Calculated values of the outward shift of the neighbours, maximum shift of a host atom and defect formation energy for 11 point defects in crystals that contain aluminium are collected in the table. The calculations used PBE in VASP 6.6.1.

| crystal | crystal structure | defect | mean outward shift of neighbours (Å) | max. shift of a host atom (Å) | defect formation energy (eV) |
|---|---|---|---|---|---|
| Al5Ga2 | R-3m | Ga vacancy, cell of 27 atoms | 0.0 | 0.072 | 0.35 |
| NbAl6Mo | P4/mmm | Al vacancy (next to 8 Al and 4 Nb), cell of 31 atoms | 0.0 | 0.085 | 1.11 |
| Al2SbAs | Cm | Sb-on-Al antisite (site 4 of 6), cell of 24 atoms | 0.2 | 0.674 | 1.80 |
| TaAl3 | I4/mmm | Ta vacancy, cell of 35 atoms | 0.0 | 0.133 | 1.81 |
| TaAl10W | P312 | Al vacancy (site 1 of 5), cell of 35 atoms | 0.0 | 0.060 | 2.14 |
| Al3CuPt | P3m1 | Cu-on-Pt antisite, cell of 30 atoms | 0.0 | 0.047 | 2.19 |
| AlWCN | P3m1 | N vacancy, cell of 35 atoms | -0.1 | 0.185 | 3.20 |
| Al2SbP | P-4m2 | P vacancy, cell of 31 atoms | -0.3 | 0.507 | 3.65 |
| AlInCdO4 | R3m | Cd vacancy, cell of 27 atoms | 0.0 | 0.127 | 4.48 |
| GaAl3N4 | Pmc2_1 | N vacancy (site 1 of 4), cell of 31 atoms | 0.0 | 0.130 | 5.03 |
| ScAlN2 | C2/m | Sc vacancy, +1% biaxial strain in the (11-20) plane, cell of 35 atoms | 0.1 | 0.117 | 8.22 |

The defect formation energy and the maximum shift of a host atom show no clear relation in this table. Looking at the maximum shift of a host atom column, the largest value belongs to the Sb-on-Al antisite in Al2SbAs (0.674 Å) and the smallest to the Cu-on-Pt antisite in Al3CuPt (0.047 Å).